The effective hole mass, band gap and effective electron mass below are computed values. We got them with LDA in VASP 6.6.1, for 16 crystals of three elements. The structures weren't relaxed with the same method. That was done beforehand with PBE.

| crystal | hole mass (mₑ) | band gap (eV) | electron mass (mₑ) |
|---|---|---|---|
| SnSiO4 (P6_3) | 2.99 | 2.82 | 0.57 |
| YSc2N3 (Cmcm) | 0.34 | 0.41 | 0.35 |
| TiRuO3 (R3c) | 0.74 | 0.36 | 2.05 |
| MgBe3O4 (P3m1) | 1.68 | 4.58 | 0.68 |
| CsSrCl3 (P1) | 2.08 | 4.57 | 0.41 |
| TlPbI3 (Cmcm) | 0.76 | 1.97 | 0.35 |
| SrHfO3 (P4/mbm) | 1.23 | 3.49 | 0.50 |
| Si4SnC5 (Imm2) | 0.59 | 0.90 | 0.30 |
| KYC4 (C2/m) | 2.70 | 2.06 | 0.75 |
| CsAlH4 (Cmc2_1) | 0.68 | 2.47 | 1.00 |
| Y2SO2 (P-3m1) | 0.97 | 2.78 | 0.67 |
| VCoSi (half-Heusler) | 0.66 | 0.49 | 0.33 |
| Al3InO6 (Cm) | 5.49 | 2.46 | 0.34 |
| ScBiO3 (R32) | 0.79 | 2.09 | 2.49 |
| MgWO4 (I4_1/amd) | 3.14 | 4.40 | 1.74 |
| HfPbO3 (P4/mbm) | 0.98 | 2.12 | 0.28 |

For the effective electron mass, the two ends are ScBiO3 at 2.49 mₑ and HfPbO3 at 0.28 mₑ. Compare the effective electron mass with the band gap. There's no clear pattern in this table.